C-axis lattice thermal conductivity at 300 K, Debye temperature and elastic constant C44 of crystals that contain silicon

The table lists the c-axis lattice thermal conductivity at 300 K, Debye temperature and elastic constant C44 of 9 crystals that contain silicon, calculated with PET-OMat-S in UPET.

```
crystal  structure  c-axis lattice thermal conductivity at 300 K (W/(m K))  elastic Debye temperature (K)  C44 (GPa)
SiC3         P-4m2                                                  161.68                           1399     275.72
SiC         P6_3mc                                                  252.24                           1143     159.03
SiO2        rutile                                                   93.94                           1130     228.84
Si3N4       P6_3/m                                                  245.42                            925      95.12
TiSiO4       I-4m2                                                   18.81                            743      85.36
SiO2        P3_221                                                    7.96                            574      55.27
SiO2        P3_121                                                    7.91                            568      54.10
Si7Sn        P-4m2                                                   20.25                            480      59.56
SiGe         P-6m2                                                   19.99                            433      44.85
```

The elastic constant C44 and the c-axis lattice thermal conductivity at 300 K mostly rise together across the table. One exception is SiC3. It has a higher elastic constant C44 than SiC, 275.72 GPa against 159.03 GPa, but a lower c-axis lattice thermal conductivity at 300 K, 161.68 W/(m K) against 252.24 W/(m K).

A mean c-axis lattice thermal conductivity at 300 K of 32.16 W/(m K) holds for the 4 crystals that contain oxygen, and one of 139.92 W/(m K) for the others. Of the crystals listed, SiC has the highest c-axis lattice thermal conductivity at 300 K, at 252.24 W/(m K), and SiO2 (P3_121) the lowest, at 7.91 W/(m K).